### Volumes per atom computed for crystals of space group P2/m that contain bismuth

For 11 crystals of space group P2/m that contain bismuth, the table reports volumes per atom as obtained from calculations with PBEsol. These calculations were carried out in VASP. The column of mean atomic masses is derived from the formulas, not from the calculations.

| crystal | volume per atom (Å³) | mean atomic mass (u) |
|---|---|---|
| BiVO4 | 12.677 | 54.0 |
| ScAg2BiS4 | 19.966 | 74.7 |
| AuBiS4 | 22.831 | 89.0 |
| CuAu3Bi4 | 24.005 | 186.3 |
| Bi4P4Te3S3 | 24.702 | 102.8 |
| AuBiSe4 | 25.218 | 120.3 |
| SrCaZn4Bi4 | 27.553 | 122.5 |
| SrCaHg4Bi4 | 27.642 | 176.6 |
| InBi | 29.120 | 161.9 |
| AuBiTe4 | 30.124 | 152.7 |
| SrCaCd4Bi4 | 30.695 | 141.3 |

Crystals with a larger volume per atom tend to have a higher mean atomic mass. The trend does not hold for SrCaCd4Bi4 relative to CuAu3Bi4. The volume per atom is larger for SrCaCd4Bi4 (30.695 Å³) than for CuAu3Bi4 (24.005 Å³). The mean atomic mass of SrCaCd4Bi4 (141.3 u) is nonetheless lower than that of CuAu3Bi4 (186.3 u). Crystals that contain calcium number 3 in this table. Their mean volume per atom is 28.630 Å³, compared with 23.580 Å³ for the others.